## Computed density and maximum atomic spin moment for crystals that contain cobalt

The table lists the density and maximum atomic spin moment of 21 crystals that contain cobalt, calculated with PBEsol in VASP.

| crystal | structure | density (g/cm³) | max. spin moment of an atom (μB) |
|---|---|---|---|
| CoSi | P4/mmm | 6.9 | 0.432 |
| ErCo3B2 | P6/mmm | 9.7 | 2.630 |
| GaCo2Re | Heusler | 12.7 | 1.296 |
| TiTaAl3Co6Ni | Pmm2 | 8.3 | 1.373 |
| In2Co3Cu3Ag3Pd | P3m1 | 9.0 | 1.579 |
| Zr2CoNiO6 | R3 | 5.9 | 2.563 |
| Co4GeSn | P-6m2 | 9.7 | 0.718 |
| Fe3Co4Ni5 | Pmm2 | 9.1 | 2.739 |
| MnAl5Co2Ni2 | P4/mmm | 6.0 | 1.989 |
| CoPtMo6 | Pm-3 | 11.7 | 1.016 |
| Mn3Co3S2O4 | C2/m | 6.5 | 2.695 |
| CoCuAg2 | Ama2 | 10.1 | 1.541 |
| Al2FeCo3 | P-3m1 | 7.1 | 2.667 |
| FeCoNi2Pt4 | Pmmm | 16.2 | 2.968 |
| Fe8Co4NiPd3 | Pmm2 | 9.4 | 2.715 |
| Al2Co5Cu | P3m1 | 7.6 | 1.618 |
| CoSO4 | Cmcm | 3.9 | 2.610 |
| Co4NiPt2 | C2/m | 13.6 | 1.745 |
| Mg2Co | CdI2 type | 3.6 | 1.231 |
| Co2RhRu | P3m1 | 11.1 | 1.639 |
| CoH2O2 | Cm | 4.3 | 2.587 |

Of all entries, the maximum atomic spin moment is largest for FeCoNi2Pt4, at 2.968 μB, and smallest for CoSi, at 0.432 μB. No systematic dependence of the density on the maximum atomic spin moment is apparent. The maximum atomic spin moment of ErCo3B2 (2.630 μB) is close to that of CoSO4 (2.610 μB). Their densities, 9.7 g/cm³ and 3.9 g/cm³, are not.